Here is a table of 15 germanium-doped crystals with their substitution energy, change in volume per atom and distance to the site's neighbours, all calculated with MACE-MPA-0 in MACE.

```
crystal	crystal structure	defect	substitution energy (eV)	change in volume (%)	mean distance to neighbours (Å)
Fe5SiB2	I4/mcm	Ge-doped, cell of 32 atoms	1.00	1.292	2.424
KNbO3	Amm2	Ge-doped, cell of 40 atoms	5.49	-2.567	2.009
TiFe4Si3	P4/mmm	Ge-doped, cell of 32 atoms	1.20	0.900	2.414
BP	zinc blende	Ge-doped, cell of 54 atoms	1.65	0.740	2.033
GaIn3As4	Amm2	Ge-doped, cell of 32 atoms	0.80	0.082	2.622
Ga2SbAs	R3m	Ge-doped, cell of 28 atoms	0.69	0.021	2.488
BeTe	zinc blende	Ge-doped, cell of 54 atoms	2.64	-0.433	2.431
GaAlP2	R3m	Ge-doped, cell of 28 atoms	1.68	0.181	2.405
Si3N4	P31c	Ge-doped, cell of 28 atoms	7.23	6.774	2.179
Bi3SbSe3	P2_1/m	Ge-doped, cell of 28 atoms	0.46	5.617	2.826
Si5SnC6	Cm	Ge-doped, cell of 36 atoms	1.12	0.843	2.016
Al2AsP	R3m	Ge-doped, +4.5% biaxial strain in the (0001) plane, cell of 28 atoms	1.33	-0.061	2.553
TiAl	P4/mmm	Ge-doped, cell of 32 atoms	-0.25	-0.564	2.827
GaBi	zinc blende	Ge-doped, cell of 32 atoms	0.48	0.151	2.798
CoSi2	I4/mmm	Ge-doped, +1% biaxial strain in the (001) plane, cell of 24 atoms	0.68	0.854	2.363
```

The substitution energy and the distance to the site's neighbours broadly run in opposite directions here. A higher substitution energy usually means a smaller distance to the site's neighbours, though not in every case. Ge-doped Al2AsP goes against this. Its substitution energy is higher than that of Ge-doped CoSi2 (1.33 eV against 0.68 eV), yet its distance to the site's neighbours is larger (2.553 Å against 2.363 Å). The highest substitution energy in the table belongs to Ge-doped Si3N4 (7.23 eV), and the lowest to Ge-doped TiAl (-0.25 eV). All defects here are neutral. Their energies refer to atoms exchanged with the pure elements.